# Crystals that contain iron: minimum optical phonon frequency, volume per atom and density

This table brings together 9 crystals that contain iron and their minimum optical phonon frequency, volume per atom and density. The numbers come from SevenNet-l3i5 calculations run in SevenNet. Keep in mind that the mean atomic mass column is taken from the formula, not from the calculations.

| crystal | structure | min. optical phonon at Γ (cm⁻¹) | volume per atom (Å³) | density (g/cm³) | mean atomic mass (u) |
|---|---|---|---|---|---|
| GaFe2Ru | Heusler | -52.55 | 13.11 | 8.948 | 70.62 |
| Fe2PtSn | F-43m | 32.86 | 14.96 | 11.811 | 106.37 |
| FeCo2Pt | Cm | 38.60 | 12.34 | 12.405 | 92.20 |
| Fe3NiSb4 | P2/m | 39.83 | 17.12 | 8.649 | 89.16 |
| FeCo6Pt | P4/mmm | 68.82 | 11.57 | 10.841 | 75.57 |
| Cs2NaFeF6 | Fm-3m | 73.82 | 17.36 | 4.386 | 45.86 |
| FeCoNi | P2/m | 74.97 | 11.34 | 8.465 | 57.82 |
| AlFeCo2 | Heusler | 187.60 | 11.60 | 7.181 | 50.17 |
| VFeSb | half-Heusler | 195.48 | 16.15 | 7.831 | 76.18 |

Looking down the minimum optical phonon frequency column, the largest value belongs to VFeSb (195.48 cm⁻¹) and the smallest to GaFe2Ru (-52.55 cm⁻¹). As a rule of thumb, the density tends to be lower where the minimum optical phonon frequency is higher. There are exceptions.

FeCo2Pt goes against this: its minimum optical phonon frequency is higher than that of GaFe2Ru (38.60 cm⁻¹ against -52.55 cm⁻¹), yet its density is higher (12.405 g/cm³ against 8.948 g/cm³). VFeSb is a further exception. Its minimum optical phonon frequency is higher than that of Cs2NaFeF6 (195.48 cm⁻¹ against 73.82 cm⁻¹), yet its density is higher than that of Cs2NaFeF6 (7.831 g/cm³ against 4.386 g/cm³). With minimum optical phonon frequency values of 73.82 cm⁻¹ and 74.97 cm⁻¹, Cs2NaFeF6 and FeCoNi are hard to tell apart, but their density of 4.386 g/cm³ and 8.465 g/cm³ sets them clearly apart.

The phonon table uses negative numbers for imaginary frequencies. Any such value shows that this form of the structure is not stable.